# A table of computed density of states near the Fermi level, Fermi velocity, net spin moment per atom and degree of spin polarisation near the Fermi level for crystals of space group I4/mmm

Computed values of the density of states near the Fermi level, Fermi velocity, net spin moment per atom and degree of spin polarisation near the Fermi level are given for 9 crystals of space group I4/mmm. We used PBEsol within FLEUR. The geometries come from an earlier relaxation with PBE.

<table>
<tr><th>crystal</th><th>DOS within 0.2 eV of the Fermi level (states/eV per atom)</th><th>mean Fermi velocity (×10⁵ m/s)</th><th>net moment per atom (μB)</th><th>degree of spin polarisation (%)</th></tr>
<tr><td>MnAu2</td><td>0.332</td><td>7.9</td><td>1.3</td><td>5</td></tr>
<tr><td>FePt2</td><td>0.722</td><td>5.1</td><td>1.2</td><td>29</td></tr>
<tr><td>FeCo2</td><td>0.796</td><td>3.7</td><td>1.9</td><td>52</td></tr>
<tr><td>FeNi2</td><td>0.846</td><td>3.6</td><td>1.3</td><td>58</td></tr>
<tr><td>Ni2Pt</td><td>1.638</td><td>2.8</td><td>0.6</td><td>70</td></tr>
<tr><td>Co3Cu</td><td>1.300</td><td>2.5</td><td>1.3</td><td>75</td></tr>
<tr><td>AlCo2Ni</td><td>1.211</td><td>2.2</td><td>0.7</td><td>69</td></tr>
<tr><td>Ni3Cu</td><td>1.291</td><td>2.1</td><td>0.4</td><td>69</td></tr>
<tr><td>TiAl2Ni</td><td>1.055</td><td>2.0</td><td>0.1</td><td>5</td></tr>
</table>

We observe a positive trend between the density of states near the Fermi level and the degree of spin polarisation near the Fermi level. Exceptions may occur. TiAl2Ni and FeCo2 run against this trend. TiAl2Ni has the higher density of states near the Fermi level (1.055 states/eV per atom against 0.796 states/eV per atom). Yet its degree of spin polarisation near the Fermi level is lower (5 % against 52 %).